### Computed density and mean nearest-neighbour distance for crystals that contain sulfur

The table brings together 11 crystals that contain sulfur and their density and mean nearest-neighbour distance, every figure the result of a calculation with LDA, run in SIESTA 5.4.2.

| crystal | structure | density (g/cm³) | mean nearest-neighbour distance (Å) |
|---|---|---|---|
| Pt2Te2SeS | P3m1 | 10.03 | 2.5672 |
| Ag4SO | P-43m | 6.53 | 2.0691 |
| CuAu2PS4 | I-4 | 6.85 | 2.2051 |
| GeBi2Te2S2 | R3m | 7.33 | 2.8369 |
| HfS2 | CdI2 type | 6.52 | 2.5121 |
| PbS | zinc blende | 5.77 | 2.8174 |
| Re4Te2Se3S3 | Pm | 9.53 | 2.4603 |
| HfS | WC type | 10.74 | 2.5622 |
| Mo3SnS8 | Imm2 | 5.08 | 2.4146 |
| MgCd2S3 | P3m1 | 4.05 | 2.4727 |
| TaMoS4 | Pmmn | 6.42 | 2.4060 |

As far as this table goes, the mean nearest-neighbour distance and the density seem to be unrelated. Of all the crystals here, GeBi2Te2S2 has the largest mean nearest-neighbour distance, at 2.8369 Å, and Ag4SO the smallest mean nearest-neighbour distance, at 2.0691 Å.